Density of states near the Fermi level, density and volume per atom of crystals of three elements

For 11 crystals of three elements, density of states near the Fermi level, density and volume per atom were computed at the PBEsol level with VASP, as listed below. Mean atomic mass comes from the formula, not from the calculations.

<table>
<tr><th>crystal</th><th>structure</th><th>mean atomic mass (u)</th><th>DOS within 0.2 eV of the Fermi level (states/eV per atom)</th><th>density (g/cm³)</th><th>volume per atom (Å³)</th></tr>
<tr><td>Li6MgZn</td><td>P4/mmm</td><td>16</td><td>0.46</td><td>1.533</td><td>17.779</td></tr>
<tr><td>CdAg2Sn</td><td>Pm</td><td>112</td><td>0.28</td><td>9.524</td><td>19.479</td></tr>
<tr><td>Li2MgIn</td><td>Heusler</td><td>38</td><td>0.30</td><td>3.490</td><td>18.199</td></tr>
<tr><td>TiRu2Sn</td><td>Heusler</td><td>92</td><td>0.13</td><td>10.165</td><td>15.058</td></tr>
<tr><td>NaHgBr3</td><td>cubic perovskite</td><td>93</td><td>0.17</td><td>4.665</td><td>32.980</td></tr>
<tr><td>InAuP2</td><td>R3m</td><td>93</td><td>0.54</td><td>6.768</td><td>22.924</td></tr>
<tr><td>TaPt4Ge</td><td>P-6m2</td><td>172</td><td>0.69</td><td>18.269</td><td>15.663</td></tr>
<tr><td>TaPtSi2</td><td>P4/mmm</td><td>108</td><td>0.50</td><td>12.472</td><td>14.386</td></tr>
<tr><td>ZrTi2C3</td><td>I4/mmm</td><td>37</td><td>0.14</td><td>5.634</td><td>10.953</td></tr>
<tr><td>In4C3N</td><td>Pm-3m</td><td>64</td><td>0.54</td><td>7.952</td><td>13.294</td></tr>
<tr><td>Zr3Nb3Ga2</td><td>Pmm2</td><td>86</td><td>1.28</td><td>7.848</td><td>18.299</td></tr>
</table>

Zr3Nb3Ga2 has the highest density of states near the Fermi level in the table, 1.28 states/eV per atom, and TiRu2Sn the lowest, 0.13 states/eV per atom. Density of states near the Fermi level and density look unrelated across these entries.